# Table of net spin moment per atom and density of states near the Fermi level: crystals that contain iron

Here we compare 11 crystals that contain iron by their net spin moment per atom and density of states near the Fermi level. The values are not measured but calculated, with r2SCAN in the unnamed plane-wave code. The crystal structures had been relaxed beforehand with another method, PBEsol. The mean atomic mass follows from the formula of each crystal and is not among the calculated results.

| crystal | structure | mean atomic mass (u) | net moment per atom (μB) | DOS within 0.2 eV of the Fermi level (states/eV per atom) |
|---|---|---|---|---|
| FeCo | P2_1/m | 57 | 2.302 | 0.6 |
| FeSb2 | I4/mcm | 100 | 0.805 | 0.5 |
| MnFeNiPt | R3m | 91 | 1.879 | 0.6 |
| Fe3Sn | P6_3/mmc | 72 | 1.895 | 0.5 |
| FeCo2 | Cmcm | 58 | 2.058 | 0.9 |
| Fe2Ni | Immm | 57 | 2.091 | 0.7 |
| MnGaFeAs | P2_1 | 64 | 1.039 | 0.5 |
| Fe2CoNi2 | I4/mmm | 58 | 1.693 | 0.8 |
| La2ScFeO6 | P4/mmm | 47 | 0.426 | 0.2 |
| BiFeO3 | R3c | 63 | 0.940 | 0.3 |
| Fe4CoPt5 | P4/mmm | 126 | 1.623 | 0.6 |

By and large, density of states near the Fermi level and net spin moment per atom rise together in this table, with a higher density of states near the Fermi level usually meaning a larger net spin moment per atom. An exception is Fe2CoNi2: its density of states near the Fermi level is higher than that of FeCo (0.8 states/eV per atom against 0.6 states/eV per atom), yet its net spin moment per atom is smaller (1.693 μB against 2.302 μB). Among the crystals listed, 4 contain cobalt. Their net spin moment per atom averages 1.919 μB, compared with 1.296 μB for the others.